## Mean nearest-neighbour distance, degree of spin polarisation near the Fermi level and Fermi velocity for a set of crystals that contain cobalt

The mean nearest-neighbour distance, degree of spin polarisation near the Fermi level and Fermi velocity in this table were calculated for 16 crystals that contain cobalt with PBE. The calculations were run in VASP.

| crystal | mean nearest-neighbour distance (Å) | degree of spin polarisation (%) | mean Fermi velocity (×10⁵ m/s) |
|---|---|---|---|
| FeCo (P2_1/m) | 2.4276 | 67 | 3.254 |
| CoNi2Pt (Pmmm) | 2.4988 | 69 | 2.515 |
| TiFeCoPt (P4mm) | 2.5233 | 69 | 2.112 |
| FeCo2Pt (Heusler) | 2.5426 | 79 | 2.370 |
| CoNiRu2 (Pmmm) | 2.5819 | 6 | 3.374 |
| FeCo2Ni (Pmm2) | 2.4699 | 63 | 3.071 |
| Co2IrRu (C2/m) | 2.5821 | 9 | 3.310 |
| MnCoO2 (R-3m) | 2.1591 | 100 | 0.923 |
| TiFeCoNi (P4mm) | 2.4764 | 60 | 1.964 |
| CoAg2Ru (Heusler) | 2.7169 | 70 | 2.841 |
| FeCo2Ni (P3m1) | 2.4698 | 59 | 3.095 |
| CoAgW2 (Pmmm) | 2.6188 | 20 | 3.356 |
| TaCoW (P3m1) | 2.6498 | 15 | 3.000 |
| TiCo3 (Cu3Au type) | 2.5475 | 75 | 2.433 |
| TiFeCoCu (P4mm) | 2.5155 | 46 | 2.076 |
| TiNbCoRu (P4mm) | 2.6364 | 22 | 2.964 |

Taken as a whole, the table shows a tendency for the degree of spin polarisation near the Fermi level to be lower in crystals whose Fermi velocity is higher. For CoAg2Ru (Fermi velocity 2.841 ×10⁵ m/s, degree of spin polarisation near the Fermi level 70 %) and TiFeCoNi (Fermi velocity 1.964 ×10⁵ m/s, degree of spin polarisation near the Fermi level 60 %), the tendency fails: the higher Fermi velocity belongs to CoAg2Ru, yet its degree of spin polarisation near the Fermi level is higher. A similar Fermi velocity does not mean a similar degree of spin polarisation near the Fermi level here: FeCo and Co2IrRu have Fermi velocities of 3.254 ×10⁵ m/s and 3.310 ×10⁵ m/s, but degrees of spin polarisation near the Fermi level of 67 % and 9 %. Averaged over the 4 crystals that contain ruthenium, the degree of spin polarisation near the Fermi level is 27 %, compared with 60 % for the rest. The degree of spin polarisation near the Fermi level ranges from 6 % for CoNiRu2 to 100 % for MnCoO2.